## Results for crystals with the fluorite structure: lattice parameter a, band gap and density

For this sheet I ran PBE+rVV10L calculations in VASP on 7 crystals with the fluorite structure. The table gives the resulting lattice parameter a, band gap and density.

| crystal | a (Å) | band gap (eV) | density (g/cm³) |
|---|---|---|---|
| HfO2 | 5.0602 | 3.768 | 10.8 |
| TiO2 | 4.8217 | 1.104 | 4.7 |
| CoSi2 | 5.3480 | 0.000 | 5.0 |
| IrSn2 | 6.3996 | 0.000 | 10.9 |
| NbSi2 | 6.0404 | 0.000 | 4.5 |
| ZrO2 | 5.1051 | 3.315 | 6.2 |
| SnO2 | 5.1316 | 0.000 | 7.4 |

The lattice parameter a is largest for IrSn2, with 6.3996 Å, and smallest for TiO2, with 4.8217 Å. Crystals with a larger lattice parameter a mostly have a smaller band gap. Not every pair follows this. For HfO2 the lattice parameter a is 5.0602 Å and for TiO2 it is 4.8217 Å, so HfO2 has the larger lattice parameter a, yet the band gap of HfO2, 3.768 eV, is larger than that of TiO2, 1.104 eV.